A table of net spin moment per atom and density for crystals that contain cobalt

We worked through 11 crystals that contain cobalt in VASP, computing the net spin moment per atom and density of each with AM05, and the results went into the table below.

```json
[
  {"crystal": "TaNbCoRu5", "structure": "Pmm2", "net moment per atom (μB)": 0.00, "density (g/cm³)": 12.6},
  {"crystal": "CoNiCu3Pt", "structure": "P4mm", "net moment per atom (μB)": 0.35, "density (g/cm³)": 11.9},
  {"crystal": "Fe2CoPb", "structure": "F-43m", "net moment per atom (μB)": 1.41, "density (g/cm³)": 11.6},
  {"crystal": "FeCo3Ni3Pt", "structure": "P4mm", "net moment per atom (μB)": 1.25, "density (g/cm³)": 11.3},
  {"crystal": "Mn3CoNiPt", "structure": "P4mm", "net moment per atom (μB)": 2.22, "density (g/cm³)": 10.6},
  {"crystal": "FeCoNi5Pd", "structure": "P4/mmm", "net moment per atom (μB)": 1.03, "density (g/cm³)": 9.7},
  {"crystal": "Fe2CoSn", "structure": "F-43m", "net moment per atom (μB)": 1.31, "density (g/cm³)": 9.4},
  {"crystal": "In2Co6CN", "structure": "Fm-3m", "net moment per atom (μB)": 0.41, "density (g/cm³)": 9.3},
  {"crystal": "Fe2CoGe", "structure": "F-43m", "net moment per atom (μB)": 1.24, "density (g/cm³)": 9.1},
  {"crystal": "MnGaCo2", "structure": "Heusler", "net moment per atom (μB)": 1.02, "density (g/cm³)": 9.0},
  {"crystal": "CoNi5O6", "structure": "P-3m1", "net moment per atom (μB)": 0.08, "density (g/cm³)": 7.1}
]
```

Knowing the density of a crystal in this set told us little about its net spin moment per atom. Among the 3 crystals that contain platinum, the average density was 11.3 g/cm³, against 9.7 g/cm³ among all the others.